Crystals that contain gallium: minimum optical phonon frequency and elastic constant C44

For 12 crystals that contain gallium, we calculated minimum optical phonon frequency and elastic constant C44 with SevenNet-l3i5, using SevenNet 0.13.0. The results are given in the following table.

\begin{tabular}{lrr}
\hline
crystal & min. optical phonon at Γ (cm⁻¹) & C44 (GPa) \\
\hline
GaInSe3 (R-3c) & -79.92 & 3 \\
GaFe2Ag4Si (R-3m) & 31.80 & 6 \\
GaIn3Sb2P2 (R3m) & 27.13 & 17 \\
Ga3Te2S (P-3m1) & 53.27 & 20 \\
Ga3SbAs2 (P3m1) & 47.83 & 23 \\
Al3Ga3SbAs5 (P3m1) & 35.99 & 25 \\
Ti6GaSn (P-6m2) & 101.30 & 28 \\
AlGa6As4P3 (R3m) & 34.02 & 29 \\
AlGaCu2O4 (P-3m1) & 61.01 & 32 \\
ScGaCuO4 (R3m) & 83.60 & 40 \\
GaBiO3 (P6\_3/mmc) & 51.64 & 81 \\
Al5GaN6 (R3) & 197.68 & 103 \\
\hline
\end{tabular}

The elastic constant C44 ranges from 3 GPa for GaInSe3 to 103 GPa for Al5GaN6. The elastic constant C44 and the minimum optical phonon frequency tend to rise together: a higher elastic constant C44 usually comes with a higher minimum optical phonon frequency. Against this trend, AlGa6As4P3 has a higher elastic constant C44 than Ga3Te2S (29 GPa versus 20 GPa), and still the minimum optical phonon frequency of AlGa6As4P3 is lower: 34.02 cm⁻¹ against 53.27 cm⁻¹. The comparison of GaBiO3 with Ti6GaSn also runs against the tendency. Although the elastic constant C44 of GaBiO3 is higher (81 GPa against 28 GPa), its minimum optical phonon frequency of 51.64 cm⁻¹ is lower than the 101.30 cm⁻¹ found for Ti6GaSn.

When reading the phonon table, treat each negative frequency as an imaginary one. A structure with an imaginary frequency is not stable in this form.